Computed values of formation energy and Fermi velocity: crystals of space group P4/mmm that contain copper

Calculations with PBE in VASP gave the formation energy and Fermi velocity shown here for 20 crystals of space group P4/mmm that contain copper.

```
crystal	formation energy (eV/atom)	mean Fermi velocity (×10⁵ m/s)
CuScO2	-1.804	5.1
NaCuF2	-1.742	1.8
SrCuO2	-1.726	6.5
KCuF2	-1.604	1.6
CaCuS2	-1.001	6.7
CuSnPF	-0.669	11.8
AlCu2Rh	-0.439	6.4
La2GaCu	-0.352	3.1
Ti2CoCu	-0.214	2.3
Mg2CuAg	-0.169	11.2
Zn2NiCu	-0.163	6.8
InCuAu2	-0.080	11.5
AlCu2Ir	-0.072	4.3
ZnGaCu2	-0.064	11.5
NbCo2Cu	-0.007	1.7
In3Cu	0.067	9.9
Cu2AgSn	0.072	10.9
NbCu	0.084	5.3
Cu3Os	0.257	4.8
CuRu	0.379	3.6
```

Between formation energy and Fermi velocity there is no evident correlation here. For NaCuF2 and SrCuO2, the formation energy is -1.742 eV/atom and -1.726 eV/atom respectively, nearly the same, whereas the Fermi velocity is 1.8 ×10⁵ m/s and 6.5 ×10⁵ m/s. The highest formation energy in the table belongs to CuRu (0.379 eV/atom), the lowest formation energy to CuScO2 (-1.804 eV/atom). Among the 3 crystals that contain fluorine, the formation energy averages -1.338 eV/atom. The other crystals average -0.308 eV/atom.